## Table of maximum gap near the Fermi level and outward shift of the neighbours for point defects in crystals that contain sulfur

For 12 point defects in crystals that contain sulfur, the table gives maximum gap near the Fermi level and outward shift of the neighbours as calculated with rVV10 in the unnamed plane-wave code.

\begin{tabular}{lrrrr}
\hline
crystal & crystal structure & defect & max. gap near the Fermi level (eV) & mean outward shift of neighbours (Å) \\
\hline
Ge4TeSeS2 & Pm & Ge vacancy (next to 1 S and 2 Se), cell of 31 atoms & 0.311 & 0.337 \\
ZrSnS4 & P2/m & S vacancy (next to 2 Sn and 1 Zr), cell of 23 atoms & 0.506 & 0.160 \\
GaInSeS & P-6m2 & In-on-Ga antisite, cell of 32 atoms & 0.310 & 0.132 \\
ZrTiS4 & P-3m1 & Zr-on-Ti antisite, cell of 24 atoms & 0.273 & 0.092 \\
ZrHf3S8 & C2/m & Hf vacancy (site 2 of 2), cell of 23 atoms & 1.042 & 0.037 \\
Zr2Hf3SeS9 & Cm & Hf vacancy (next to 5 S and 1 Se), cell of 29 atoms & 0.976 & 0.004 \\
Zr3TiSe3S5 & P3m1 & Zr vacancy (site 2 of 3), cell of 35 atoms & 0.207 & 0.000 \\
SnPS3 & Pc & Sn vacancy (9-fold site), cell of 39 atoms & 1.914 & -0.022 \\
WMoSe2S2 & P3m1 & S vacancy (next to 3 W), −1.5\% biaxial strain in the (0001) plane, cell of 23 atoms & 0.663 & -0.060 \\
W4Te5S3 & P3m1 & Te vacancy (site 3 of 5), cell of 47 atoms & 0.205 & -0.209 \\
Bi2Sb2Te5S & Cm & Te vacancy (site 1 of 5), cell of 29 atoms & 0.234 & -0.224 \\
In2SiS3 & P-1 & S-on-In antisite (1-fold site), cell of 36 atoms & 1.027 & -1.074 \\
\hline
\end{tabular}

Here the maximum gap near the Fermi level says little about the outward shift of the neighbours. For the Hf vacancy in ZrHf3S8, maximum gap near the Fermi level 1.042 eV and outward shift of the neighbours 0.037 Å, for the S-on-In antisite in In2SiS3, 1.027 eV and -1.074 Å: close in maximum gap near the Fermi level, clearly apart in outward shift of the neighbours. The largest outward shift of the neighbours in the table belongs to the Ge vacancy in Ge4TeSeS2, 0.337 Å, the smallest to the S-on-In antisite in In2SiS3, -1.074 Å.